## Crystals that contain fluorine: band gap and maximum atomic spin moment

For 7 crystals that contain fluorine, the band gap and maximum atomic spin moment were calculated with r2SCAN, using the unnamed code, and are given in the following table. Before these calculations, the structures were relaxed with PBEsol. No calculation enters the mean atomic mass, which is given by the formula of each crystal.

| crystal | structure | mean atomic mass (u) | band gap (eV) | max. spin moment of an atom (μB) |
|---|---|---|---|---|
| NaLiCr2F8 | Immm | 23.8 | 2.71 | 2.4 |
| NaCrF4 | Cmmm | 25.2 | 2.63 | 2.4 |
| KNiF3 | I4/mcm | 31.0 | 2.55 | 1.7 |
| MnFeF4 | Cmmm | 31.1 | 1.01 | 4.2 |
| V6O7F5 | C2 | 28.5 | 0.00 | 1.6 |
| VAsF | Cmmm | 48.3 | 0.00 | 1.9 |
| SmCoBiF | P4/nmm | 109.3 | 0.00 | 5.5 |

A similar mean atomic mass does not imply a similar band gap. For KNiF3 and MnFeF4 the mean atomic mass is 31.0 u and 31.1 u, while the band gap is 2.55 eV and 1.01 eV. Crystals with a higher mean atomic mass tend to have a smaller band gap. The tendency does not hold for MnFeF4 and V6O7F5. With a mean atomic mass of 31.1 u, MnFeF4 exceeds V6O7F5 (28.5 u), but the band gap of MnFeF4, 1.01 eV, is larger than that of V6O7F5, 0.00 eV.